## Calculated maximum gap near the Fermi level, distance to the site's neighbours and change in volume per atom for point defects in crystals that contain gallium

Below are the maximum gap near the Fermi level, distance to the site's neighbours and change in volume per atom for 17 point defects in crystals that contain gallium. All values were calculated with PBEsol using the unnamed code.

```
crystal	crystal structure	defect	max. gap near the Fermi level (eV)	mean distance to neighbours (Å)	change in volume (%)
AlGaIn2P4	Cm	25% Si, −2% biaxial strain in the (001) plane	1.0	2.320	-1.62
AlGaInAsP2	Cm	O-doped, cell of 36 atoms	0.3	2.324	-1.51
Ga4CdO7	C2/c	Si-doped, cell of 24 atoms	2.0	1.659	-0.16
AlGa4InAs6	Cm	Ge-doped, cell of 36 atoms	0.3	2.455	0.13
AlGa2In2P5	Cm	As-doped, cell of 30 atoms	1.3	2.457	0.78
ZnGaNO	Pca2_1	Ge-doped, cell of 32 atoms	1.2	1.867	0.85
Al2GaInO6	Cm	Sn-doped, cell of 40 atoms	2.4	2.101	0.94
Al5Ga3AsP7	R3m	Sn-doped, cell of 48 atoms	1.1	2.533	1.01
AlGa4InAs2P4	Cm	Se-doped, cell of 36 atoms	1.1	2.558	1.17
Y6ScGaN8	C2/m	12.5% O	0.6	2.522	1.36
Ga4GeO8	C2/m	S-doped, cell of 39 atoms	2.1	2.290	1.47
GaN	zinc blende	Bi-doped, cell of 54 atoms	0.9	2.249	2.56
AlGa2InO6	R3	Hg-doped, cell of 40 atoms	1.5	2.227	3.00
Ga3InP4	Amm2	Te-doped, cell of 32 atoms	1.0	2.705	3.08
GaAlN2	Cm	11.1% Sn	2.3	2.114	3.12
Sc2GaInN4	P2_1/m	Pb-doped, cell of 32 atoms	0.8	2.323	3.68
Al3GaO6	Cm	Pb-doped, cell of 30 atoms	1.9	2.293	6.14
```

For these crystals, the maximum gap near the Fermi level does not follow the change in volume per atom in any clear way. For the change in volume per atom, the extremes are Pb-doped Al3GaO6 at 6.14 % and AlGaIn2P4 with 25% Si at -1.62 %. Similar change in volume per atom does not mean similar maximum gap near the Fermi level. For Te-doped Ga3InP4 and GaAlN2 with 11.1% Sn the change in volume per atom is 3.08 % and 3.12 %, the maximum gap near the Fermi level 1.0 eV and 2.3 eV. Splitting the table, the 4 crystals that contain arsenic give a mean change in volume per atom of 0.20 % and the remaining ones 1.94 %.